### Calculated density, maximum atomic spin moment and mean nearest-neighbour distance of crystals of space group P2_1/c

This table gives the density, maximum atomic spin moment and mean nearest-neighbour distance of 8 crystals of space group P2_1/c. The figures were calculated, using r2SCAN within VASP 6.6.1. The mean atomic mass in the table is not a calculated result. It follows directly from the chemical formula.

```
crystal,mean atomic mass (u),density (g/cm³),max. spin moment of an atom (μB),mean nearest-neighbour distance (Å)
MnSe2O6,34,4.098,2.82,1.7423
VTeO4,40,5.275,1.03,1.8435
VO2,28,5.007,1.10,1.9131
Li2CuF4,22,3.812,0.75,1.9166
TiVO4,27,4.448,1.00,1.9166
CrF2,30,3.845,3.77,1.9823
Na2CuF4,27,3.704,0.76,2.0161
K2CuF4,31,3.232,0.74,2.0991
```

The mean nearest-neighbour distance ranges from 1.7423 Å for MnSe2O6 up to 2.0991 Å for K2CuF4. There is a tendency, rather than a strict rule, for a larger mean nearest-neighbour distance to accompany a lower density.

The trend does not hold for VO2 and MnSe2O6. Although the mean nearest-neighbour distance of VO2 is larger (1.9131 Å against 1.7423 Å), its density of 5.007 g/cm³ is higher than the 4.098 g/cm³ of MnSe2O6. Although VO2 and Li2CuF4 are almost matched in mean nearest-neighbour distance (1.9131 Å versus 1.9166 Å), they are well apart in density (5.007 g/cm³ versus 3.812 g/cm³).